For 6 crystals that contain aluminium, the table gives maximum atomic spin moments as calculated with PBEsol in VASP. All structures come from an earlier relaxation with PBE, a different method. The mean atomic mass is not a result of the calculations but follows directly from the formula.

```
crystal,mean atomic mass (u),max. spin moment of an atom (μB)
MnAlPtSn (F-43m),98.93,3.621
Al3Fe3Te4O4 (R3m),58.78,3.084
La3Al2FeO9 (P4/mmm),44.70,2.100
AlCo3 (Immm),50.95,1.553
MnZnAl9Mo (P-6m2),38.26,1.542
Y2AlFeO6 (Fm-3m),35.66,0.877
```

The maximum atomic spin moment and the mean atomic mass tend to rise together: a crystal whose maximum atomic spin moment is larger usually has a higher mean atomic mass. Compare La3Al2FeO9 with AlCo3: La3Al2FeO9 has the larger maximum atomic spin moment, 2.100 μB against 1.553 μB, and still its mean atomic mass (44.70 u) is lower than that of AlCo3 (50.95 u). Looking at the maximum atomic spin moment alone, the range runs from 0.877 μB for Y2AlFeO6 to 3.621 μB for MnAlPtSn.